## Calculated values of band gap, ionisation energy and electron affinity for films with (010) faces that contain oxygen

The following table holds the band gap, ionisation energy and electron affinity of 13 films with (010) faces that contain oxygen. Each value was obtained from an HSE06@PBE calculation in GPAW 26.7.0. Before these calculations, the structures were relaxed with r2SCAN.

```
crystal        crystal structure    film  band gap (eV)  ionisation energy (eV)  electron affinity (eV)
Na3BiO4(010)                P2/c  13.4 Å          2.548                     6.1                   3.552
SrSO3(010)                P2_1/m  10.5 Å          5.419                     6.7                   1.290
KClO3(010)                P2_1/m  11.2 Å          6.901                     7.8                   0.903
In2O3(010)                  Pbcn   5.5 Å          1.972                     7.6                   5.590
Si2N2O(010)               Cmc2_1   5.5 Å          4.085                     7.2                   3.154
NaMoO3F(010)              P2_1/m   7.4 Å          5.137                     9.3                   4.211
Au2O3(010)                  Fdd2  12.8 Å          1.281                     7.5                   6.208
TaNbO5(010)               P2_1/m   7.7 Å          4.399                     7.7                   3.290
Na3PN2O6(010)               Imm2   5.2 Å          4.374                     6.4                   2.010
LaTaO4(010)                 P2/c   5.7 Å          6.377                     7.9                   1.559
Ta2O5(010)                  Cmmm   6.5 Å          3.786                     6.8                   3.040
AlAgO2(010)               Pna2_1  10.3 Å          2.225                     7.1                   4.886
HfO2(010)                 Pca2_1   5.0 Å          5.293                     8.4                   3.069
```

Where the band gap is larger, the electron affinity is usually smaller. Compare NaMoO3F(010) with Ta2O5(010). The band gap is 5.137 eV for NaMoO3F(010) and 3.786 eV for Ta2O5(010). The electron affinity, however, is 4.211 eV for NaMoO3F(010) and 3.040 eV for Ta2O5(010), so it is larger for NaMoO3F(010). The band gap is largest for KClO3(010) (6.901 eV). It is smallest for Au2O3(010) (1.281 eV).